Here 7 crystals that contain silver appear with their bulk modulus, Debye temperature and density of states near the Fermi level, each computed with HSE06 using the unnamed plane-wave code.

| crystal | structure | bulk modulus (GPa) | elastic Debye temperature (K) | DOS within 0.2 eV of the Fermi level (states/eV per atom) |
|---|---|---|---|---|
| Al4Co2AgRu | I4/mmm | 181.4 | 554 | 0.18 |
| Al4Ni3Ag | Cmmm | 150.0 | 460 | 0.24 |
| Al2NiAg | Heusler | 136.1 | 359 | 0.17 |
| TiAlAg2 | P4/mmm | 104.6 | 316 | 0.39 |
| CuAg | WC type | 102.1 | 252 | 0.25 |
| SrCuAgGe2 | I-4m2 | 69.3 | 296 | 0.28 |
| La2CuAg | P4/mmm | 50.4 | 195 | 0.64 |

- The table shows a tendency for the density of states near the Fermi level to decrease as the bulk modulus increases.
- Al4Co2AgRu breaks the pattern relative to Al2NiAg. Its bulk modulus is higher (181.4 GPa against 136.1 GPa), and still its density of states near the Fermi level is higher (0.18 states/eV per atom against 0.17 states/eV per atom).
- We split the table: the 3 crystals that contain copper average 0.39 states/eV per atom in density of states near the Fermi level, the others 0.24 states/eV per atom.